Volume per atom and density of crystals of space group P3m1

Calculations with PBE, run in the unnamed plane-wave code, supplied the volume per atom and density of the 8 crystals of space group P3m1 collected in the table below. The mean atomic mass shown alongside follows from the formula alone and is not a calculated result.

| crystal | volume per atom (Å³) | density (g/cm³) | mean atomic mass (u) |
|---|---|---|---|
| Cd3SeS2 | 27.22 | 4.9 | 80 |
| Ga4SbAs3 | 25.25 | 5.1 | 78 |
| Mg2CdSe3 | 27.86 | 4.0 | 66 |
| Zn3Se2S | 22.39 | 4.8 | 64 |
| PdRu2B4 | 9.95 | 8.4 | 50 |
| Zn2O | 13.87 | 5.9 | 49 |
| Zn2BeO3 | 10.46 | 5.0 | 31 |
| AlN | 10.66 | 3.2 | 20 |

As a rule, crystals with a higher mean atomic mass here also have a larger volume per atom, though the pattern is not without exceptions. PdRu2B4 and AlN go against the tendency: PdRu2B4 has the higher mean atomic mass of the two (50 u against 20 u), while its volume per atom is smaller (9.95 Å³ against 10.66 Å³). Averaged over the 3 crystals that contain selenium, the volume per atom comes to 25.82 Å³. The remaining crystals average 14.04 Å³.